### A worked example: minimum direct gap and lattice parameter a in crystals of space group Fm-3m that contain bromine

We calculated the minimum direct gap and lattice parameter a of 16 crystals of space group Fm-3m that contain bromine with r2SCAN, running the calculations in VASP. The table gathers the results.

```json
[
  {"crystal": "K2GeBr6", "minimum direct gap (eV)": 0.926, "a (Å)": 10.404},
  {"crystal": "Ag2SnBr6", "minimum direct gap (eV)": 1.175, "a (Å)": 10.251},
  {"crystal": "Cs2SnPbBr6", "minimum direct gap (eV)": 1.311, "a (Å)": 11.764},
  {"crystal": "K2CuSbBr6", "minimum direct gap (eV)": 1.644, "a (Å)": 10.816},
  {"crystal": "Cs2CuBiBr6", "minimum direct gap (eV)": 1.710, "a (Å)": 11.048},
  {"crystal": "Cs2AgAsBr6", "minimum direct gap (eV)": 2.112, "a (Å)": 10.963},
  {"crystal": "K2TeBr6", "minimum direct gap (eV)": 2.384, "a (Å)": 10.759},
  {"crystal": "Rb2AgBiBr6", "minimum direct gap (eV)": 2.693, "a (Å)": 11.278},
  {"crystal": "Rb3SbBr6", "minimum direct gap (eV)": 3.159, "a (Å)": 11.978},
  {"crystal": "Cs3SbBr6", "minimum direct gap (eV)": 3.166, "a (Å)": 12.316},
  {"crystal": "Cs2NaBiBr6", "minimum direct gap (eV)": 3.683, "a (Å)": 11.453},
  {"crystal": "Cs3ScBr6", "minimum direct gap (eV)": 3.829, "a (Å)": 12.034},
  {"crystal": "RbK2BiBr6", "minimum direct gap (eV)": 3.858, "a (Å)": 12.080},
  {"crystal": "K2YAgBr6", "minimum direct gap (eV)": 4.136, "a (Å)": 11.153},
  {"crystal": "Cs3LaBr6", "minimum direct gap (eV)": 4.736, "a (Å)": 12.627},
  {"crystal": "Cs3YBr6", "minimum direct gap (eV)": 4.772, "a (Å)": 12.317}
]
```

A crystal with a larger lattice parameter a will, more often than not, also have a larger minimum direct gap. Cs2SnPbBr6 and K2TeBr6 run against this tendency. Cs2SnPbBr6 has the larger lattice parameter a of the two (11.764 Å and 10.759 Å), while its minimum direct gap is smaller (1.311 eV and 2.384 eV). Judging by lattice parameter a alone, you might expect the trend to hold for Rb3SbBr6 and K2YAgBr6, since Rb3SbBr6 has the larger lattice parameter a (11.978 Å against 11.153 Å). It does not hold here either: the minimum direct gap of Rb3SbBr6, 3.159 eV, is smaller than the 4.136 eV found for K2YAgBr6. In Cs3ScBr6 12.034 Å, Cs3YBr6 12.317 Å, Cs3LaBr6 12.627 Å, a single element is replaced by the next one down its group each time, and the lattice parameter a goes up with each replacement.